## Crystals that contain sodium: band gaps

For 9 crystals that contain sodium, the table gives the band gaps as calculated with LDA in GPAW. Before these calculations, the structures were relaxed with r2SCAN. Mean atomic masses are obtained from the formulas, independently of any calculation.

```
crystal,structure,mean atomic mass (u),band gap (eV)
Na3Sc3Ga2N6,P-6,30.5,0.00
Na2TiMoO6,P4/mmm,28.6,0.00
Ba3NaN,P6_3/mmc,89.8,0.00
KNaAg4S3,Cm,65.5,0.00
NaAuC2N2,R-3,45.3,1.31
NaAgH2S2,Pm,32.8,1.41
NaCuH2S2,Pm,25.4,1.43
NaNbO3,P4/mbm,32.8,1.62
Na6ZnSe2S2,Cmc2_1,38.7,1.69
```

No clear connection between the band gap and the mean atomic mass can be seen here.